## Change in volume per atom, density of states near the Fermi level and distance to the site's neighbours of hafnium-doped crystals

Here you will find 12 hafnium-doped crystals, each with its change in volume per atom, density of states near the Fermi level and distance to the site's neighbours. None of these values are measured. They come from PBEsol calculations run in Quantum ESPRESSO.

| crystal | crystal structure | defect | change in volume (%) | DOS within 0.4 eV of the Fermi level (states/eV per atom) | mean distance to neighbours (Å) |
|---|---|---|---|---|---|
| YOs2 | P6_3/mmc | Hf-doped, cell of 36 atoms | −0.6 | 0.92 | 3.1036 |
| ZrNb2CN2 | Immm | Hf-doped, cell of 30 atoms | −0.2 | 0.40 | 2.2242 |
| ZrTiN2 | P-6m2 | Hf-doped, cell of 36 atoms | −0.2 | 0.29 | 2.2174 |
| ZrTaN2 | P-6m2 | Hf-doped, cell of 36 atoms | −0.2 | 0.36 | 2.2545 |
| Zr2Ir | I4/mcm | Hf-doped, cell of 24 atoms | −0.1 | 1.12 | 3.2260 |
| Nb2C | CdI2 type | Hf-doped, cell of 27 atoms | 0.7 | 0.53 | 2.2422 |
| TiTaAl2 | Cmmm | Hf-doped, cell of 36 atoms | 0.7 | 0.63 | 2.8656 |
| Ti | hcp | Hf-doped, cell of 36 atoms | 0.8 | 1.30 | 2.9171 |
| Nb3CN2 | P-6m2 | Hf-doped, cell of 24 atoms | 0.9 | 0.43 | 2.2708 |
| TiTaNb2C2 | P3m1 | Hf-doped, cell of 24 atoms | 0.9 | 0.64 | 2.2401 |
| Ti5Si3 | P6_3/mcm | Hf-doped, cell of 48 atoms | 0.9 | 0.70 | 2.6526 |
| TiMoN2 | P-3m1 | Hf-doped, cell of 36 atoms | 1.4 | 0.34 | 2.1677 |

Across the table, a larger distance to the site's neighbours tends to go with a higher density of states near the Fermi level. Hf-doped Nb3CN2 and Hf-doped TiTaNb2C2 are an example where the tendency fails: the distance to the site's neighbours of Hf-doped Nb3CN2 is larger (2.2708 Å against 2.2401 Å), and still its density of states near the Fermi level, 0.43 states/eV per atom, is lower than the 0.64 states/eV per atom found for Hf-doped TiTaNb2C2. Hf-doped Zr2Ir has the largest distance to the site's neighbours in the table, at 3.2260 Å. The smallest distance to the site's neighbours belongs to Hf-doped TiMoN2, at 2.1677 Å.